Computed values of minimum direct gaps for crystals that contain aluminium

The table lists the minimum direct gaps of 11 crystals that contain aluminium, calculated with PBE+D3(BJ) in GPAW. The geometries come from an earlier relaxation with PBE. The mean atomic mass requires no calculation of the crystal. It follows from the formula alone.

| crystal | mean atomic mass (u) | minimum direct gap (eV) |
|---|---|---|
| AlB7N8 (Cm) | 13.42 | 3.82 |
| Al5Ga3N8 (P-4) | 28.51 | 3.06 |
| GaAlN2 (Pmn2_1) | 31.18 | 2.83 |
| AlSbO4 (P3_121) | 35.46 | 2.72 |
| GaAlP2 (R3m) | 39.66 | 1.79 |
| LaAlO3 (cubic perovskite) | 42.78 | 3.62 |
| Al3As2P (P3m1) | 43.63 | 2.03 |
| AlInCdO4 (Imma) | 45.46 | 1.39 |
| AlInS3 (R3c) | 47.60 | 1.49 |
| AlGa3As3P (Cm) | 61.49 | 0.74 |
| Al3Sb2As (P3m1) | 66.56 | 0.35 |

The largest minimum direct gap in the table belongs to AlB7N8, the smallest minimum direct gap to Al3Sb2As. Crystals with a larger minimum direct gap tend to have a lower mean atomic mass, though not without exception. The tendency does not hold for LaAlO3 and GaAlN2. Although LaAlO3 has a larger minimum direct gap (3.62 eV, compared with 2.83 eV), its mean atomic mass is higher: 42.78 u against 31.18 u. A mean minimum direct gap of 1.04 eV is found for the 3 crystals that contain arsenic, compared with 2.59 eV for the rest.